**Calculated band gap and density of crystals that contain oxygen**

Calculations with TPSS, run in VASP 6.6.1, supplied the band gap and density of the 14 crystals that contain oxygen collected in the table below.

| crystal | structure | band gap (eV) | density (g/cm³) |
|---|---|---|---|
| Ba2LaTaO6 | P4/mmm | 0.00 | 6.816 |
| SrNbO3 | R-3c | 0.00 | 5.724 |
| BaSrTa2O6 | P4/mmm | 0.00 | 8.356 |
| SrNbO3 | cubic perovskite | 0.00 | 5.565 |
| CrPbO3 | cubic perovskite | 0.00 | 8.976 |
| FeO | rock salt | 0.00 | 6.078 |
| Sr2PdO3 | Immm | 0.35 | 5.982 |
| ScTaGe2O6 | Fm-3m | 1.63 | 5.990 |
| ScNbPb2O6 | Pmm2 | 2.43 | 7.735 |
| KLaTiO4 | P4/nmm | 2.51 | 4.766 |
| SrO | P6_3/mmc | 2.85 | 4.178 |
| LaVO4 | I4_1/amd | 3.05 | 4.543 |
| MgO | P6_3/mmc | 3.37 | 2.986 |
| Sc3InO6 | Cm | 3.55 | 4.567 |

There is a general trend linking the two properties. Crystals whose band gap is larger mostly have a density that is lower. The trend does not always hold. ScNbPb2O6 has a larger band gap than SrNbO3 (cubic perovskite) (2.43 eV against 0.00 eV), yet its density is higher: 7.735 g/cm³ compared with 5.565 g/cm³. MgO has the lowest density in the table (2.986 g/cm³), and CrPbO3 the highest (8.976 g/cm³). Among the 3 entries that contain tantalum, the mean density is 7.054 g/cm³, while for the others it is 5.555 g/cm³.

These calculations say nothing about whether each crystal can be made in practice, and a few of them have so far existed only on paper.